In this section I turn to 17 crystals of space group Fmm2 that contain oxygen. Their mean nearest-neighbour distance, band gap and density, as listed below, come from calculations with PBEsol that I carried out in VASP. I have included the mean atomic mass for reference. It is taken from the formula, not computed.

| crystal | mean nearest-neighbour distance (Å) | band gap (eV) | density (g/cm³) | mean atomic mass (u) |
|---|---|---|---|---|
| Lu3GeN3O2 | 2.02 | 2.51 | 10.52 | 75 |
| Ca12Bi2Sb3PO3 | 2.63 | 0.84 | 4.31 | 64 |
| BaZrHfSnO6 | 2.15 | 2.97 | 7.18 | 62 |
| Ca12BiSb3P2O3 | 2.60 | 0.95 | 3.84 | 55 |
| Li4CuAgAu2O4 | 1.95 | 1.31 | 7.19 | 55 |
| Ba3Ti2O7 | 2.13 | 2.13 | 6.12 | 52 |
| WMoO5 | 1.87 | 0.00 | 4.85 | 51 |
| Hf2SiGeO8 | 1.75 | 4.35 | 3.29 | 49 |
| Y3GeN3O2 | 2.05 | 2.27 | 6.18 | 46 |
| Al4TeSeO2 | 2.16 | 0.00 | 3.21 | 43 |
| HfSi2SnO8 | 1.72 | 3.47 | 2.87 | 40 |
| HfSi3O8 | 1.64 | 4.92 | 2.65 | 33 |
| MgZnO2 | 1.97 | 1.72 | 4.26 | 30 |
| Si3SnO8 | 1.64 | 3.47 | 2.28 | 28 |
| Si3GeO8 | 1.62 | 4.77 | 2.13 | 24 |
| TiSi3O8 | 1.63 | 4.28 | 1.86 | 22 |
| Si3CO8 | 1.51 | 5.42 | 1.99 | 19 |

- By and large, band gap and mean nearest-neighbour distance run against each other in this table.
- A counterexample: BaZrHfSnO6 (band gap 2.97 eV, mean nearest-neighbour distance 2.15 Å) and WMoO5 (band gap 0.00 eV, mean nearest-neighbour distance 1.87 Å). The band gap of BaZrHfSnO6 is larger, yet its mean nearest-neighbour distance is larger.
- Averaged over the 7 crystals that contain silicon, the band gap is 4.38 eV. For the remaining crystals the mean is 1.47 eV.

Calculations of this kind do not show whether all of these crystals can be made, and some of them exist only on paper.